Density and bulk modulus across crystals of two elements

Here we give the density and bulk modulus for 15 crystals of two elements. These are calculated values, obtained with PBEsol in Quantum ESPRESSO 7.5. The mean atomic mass depends only on the formula, so it is not a result of the calculations.

| crystal | density (g/cm³) | mean atomic mass (u) | bulk modulus (GPa) |
|---|---|---|---|
| CaCl2 (Pbcn) | 2.3 | 37.0 | 30 |
| SrSi2 (R-3m) | 3.3 | 47.9 | 60 |
| ScTi (Pmma) | 3.9 | 46.4 | 79 |
| InP (P4_2/mnm) | 4.5 | 72.9 | 62 |
| AgCl (wurtzite) | 4.7 | 71.7 | 39 |
| Al2Co (CdI2 type) | 4.7 | 37.6 | 125 |
| V3Si (Pm-3n) | 6.0 | 45.2 | 208 |
| ZrNi (Cmcm) | 7.7 | 75.0 | 151 |
| Ag2Te (P2_1/c) | 8.7 | 114.4 | 72 |
| Au2S (Pn-3m) | 9.8 | 142.0 | 82 |
| TaNb7 (I4/mmm) | 9.8 | 103.9 | 186 |
| HfC (zinc blende) | 10.0 | 95.3 | 164 |
| GaMo3 (Pm-3n) | 10.0 | 89.4 | 249 |
| TaV (CsCl type) | 12.6 | 115.9 | 202 |
| PtSi (CsCl type) | 13.2 | 111.6 | 207 |

GaMo3 has the highest bulk modulus in the set, at 249 GPa, while the lowest bulk modulus belongs to CaCl2, at 30 GPa. Crystals with a higher density tend to have a higher bulk modulus as well, though not without exceptions. The rule does not hold for every pair. Although HfC has the higher density (10.0 g/cm³, compared with 6.0 g/cm³ for V3Si), its bulk modulus of 164 GPa is lower than the 208 GPa of V3Si.